# Crystals of space group R3m: maximum zone-centre phonon frequency without LO shift and elastic constant C12

Calculated values of maximum zone-centre phonon frequency without LO shift and elastic constant C12 are given for 15 crystals of space group R3m. The calculations used PET-MAD-S 1.6 in UPET 0.3.1. The mean atomic mass column follows directly from each formula and was not calculated.

```
crystal	max. phonon at Γ, no LO shift (cm⁻¹)	mean atomic mass (u)	C12 (GPa)
ZrHfN2	525	74.4	144.54
HfWSiC	626	100.6	115.00
TiRe3Te4S4	407	103.8	58.53
ZrHf2AsC	499	107.0	57.87
In2CS	546	68.4	51.73
MgZn3HgS5	394	58.1	50.77
Si12Ge3Sn	491	42.1	47.83
InBSbN	916	65.3	47.51
Zn5TeSe2S2	326	67.7	44.86
Si6GePb3	452	86.3	38.08
Mg2Cd2HgSe5	313	86.9	37.24
Cd2SnPb2Te5	128	139.6	33.04
LiBiTe2	264	117.8	30.67
MgCd4Te5	271	111.2	30.09
TiSn3TeS7	330	63.0	26.74
```

Where the elastic constant C12 is higher, the maximum zone-centre phonon frequency without LO shift is mostly higher too. Compare TiRe3Te4S4 with InBSbN: the elastic constant C12 is 58.53 GPa against 47.51 GPa, so higher for TiRe3Te4S4, while the maximum zone-centre phonon frequency without LO shift of TiRe3Te4S4 is lower, 407 cm⁻¹ against 916 cm⁻¹. The elastic constant C12 of ZrHfN2 is the highest in the table, at 144.54 GPa, and that of TiSn3TeS7 the lowest, at 26.74 GPa.